The formation energy and bulk modulus of 17 crystals of space group Pm were calculated with SevenNet-l3i5, using SevenNet, and are collected in the table.

| crystal | formation energy (eV/atom) | bulk modulus (GPa) |
|---|---|---|
| TiTaNbC3 | -0.7325 | 293.00 |
| Ta2W2Si7Ge | -0.3393 | 225.51 |
| FeRuSiP | -0.5882 | 221.45 |
| CoRu | 0.1888 | 220.40 |
| Fe2Ni8PdPt | -0.0581 | 205.93 |
| PtIr3SiGe3 | -0.4523 | 172.75 |
| PtIrSiGe | -0.5577 | 162.67 |
| Co2Ni2SiGe3 | -0.3334 | 160.74 |
| Co3PtSiGe3 | -0.3495 | 156.68 |
| Al3As3N8 | -0.3081 | 155.67 |
| Ni3PdSi3Ge | -0.4564 | 155.33 |
| Mn3FeCo4P4 | -0.6394 | 142.33 |
| PdPtSiGe | -0.5595 | 140.95 |
| Al3BiO6 | -2.3967 | 71.69 |
| Si5Sn2Pb | 0.2697 | 53.22 |
| Al2GaInSb2As2 | -0.2486 | 51.72 |
| Mg3PbTe2Se2 | -0.8469 | 30.50 |

Sorting the crystals by bulk modulus does not produce any clear ordering in formation energy. Separating the 3 crystals that contain aluminium from the others gives mean formation energy values of -0.9845 eV/atom and -0.3896 eV/atom, respectively.